**Calculated mean nearest-neighbour distance and Young's modulus of crystals that contain lead**

We calculated the mean nearest-neighbour distance and Young's modulus of 8 crystals that contain lead with GFN1-xTB in tblite. The results are collected in the table below.

```
crystal	structure	mean nearest-neighbour distance (Å)	Young's modulus (GPa)
Si4Ge6SnPb	C222	2.50	78
Si3PbC4	Pmm2	1.95	280
Ge5PbC2	P3m1	2.19	42
Si2Ge5Sn2Pb	C2	2.51	72
Mo6PbSe4S4	P-1	2.60	72
Ge3Sn4Pb	P3m1	2.65	45
Ge5PbC6	P3m1	2.01	236
Si9GePb2C12	P3m1	1.96	289
```

- Of all crystals in the table, Ge3Sn4Pb has the largest mean nearest-neighbour distance and Si3PbC4 the smallest.
- The table shows a tendency for the mean nearest-neighbour distance to decrease as the Young's modulus increases. Some crystals do not fit this tendency.
- Mo6PbSe4S4 and Ge5PbC2 do not follow this tendency. Mo6PbSe4S4 has the higher Young's modulus (72 GPa against 42 GPa), but its mean nearest-neighbour distance is larger (2.60 Å against 2.19 Å).